Point defects in crystals that contain oxygen compared by maximum shift of a host atom and maximum gap near the Fermi level

Using SIESTA 5.4.2 with vdW-DF-cx, we obtained the maximum shift of a host atom and maximum gap near the Fermi level of 7 point defects in crystals that contain oxygen, listed in the table below.

| crystal | crystal structure | defect | max. shift of a host atom (Å) | max. gap near the Fermi level (eV) |
|---|---|---|---|---|
| KCaCO3F | P-6m2 | Ca interstitial, cell of 29 atoms | 2.8 | 2.312 |
| Sn3PbO8 | Cmmm | O vacancy (site 2 of 3), cell of 23 atoms | 0.7 | 0.739 |
| ZrTi2Pb3O9 | Pm | Pb vacancy (8-fold site), cell of 29 atoms | 0.6 | 1.675 |
| Li8PbO6 | R-3 | Li interstitial, cell of 31 atoms | 0.3 | 2.976 |
| LiCu3O2 | R-3m | Li vacancy, cell of 23 atoms | 0.2 | 1.295 |
| Ba2TiPbO6 | Fm-3m | Pb-on-Ba antisite, cell of 30 atoms | 0.2 | 1.138 |
| MgZn2O3 | I-4m2 | Zn vacancy, cell of 29 atoms | 0.2 | 1.756 |

Of all entries, the Li interstitial in Li8PbO6 has the largest maximum gap near the Fermi level, 2.976 eV, and the O vacancy in Sn3PbO8 the smallest, 0.739 eV. In these data, the maximum gap near the Fermi level does not follow the maximum shift of a host atom in any clear way.